# Band gaps of crystals that contain oxygen from calculation

For 10 crystals that contain oxygen, the band gaps listed here were calculated with PBE+D3(BJ), using VASP. Unlike the other columns, the mean atomic mass comes from the formula, not from the calculations.

\begin{tabular}{lrr}
\hline
crystal & mean atomic mass (u) & band gap (eV) \\
\hline
Sn3O4 (Pmmm) & 60 & 0.0 \\
ZrO2 (fluorite) & 41 & 3.4 \\
H2C2O (P-1) & 8 & 3.7 \\
Al2O3 (P-3m1) & 20 & 1.3 \\
Ba16O (Pm) & 130 & 0.0 \\
S3O (P6\_3/mmc) & 28 & 0.0 \\
SiO2 (Ibam) & 20 & 4.8 \\
BaO (rock salt) & 77 & 2.0 \\
CrO2 (P-6m2) & 28 & 0.2 \\
H2C2O (P2\_1) & 8 & 3.5 \\
\hline
\end{tabular}

A higher mean atomic mass is, for the most part, accompanied by a smaller band gap. One exception is BaO: its mean atomic mass is higher than that of S3O (77 u against 28 u), yet its band gap, 2.0 eV, is larger than that of S3O, 0.0 eV.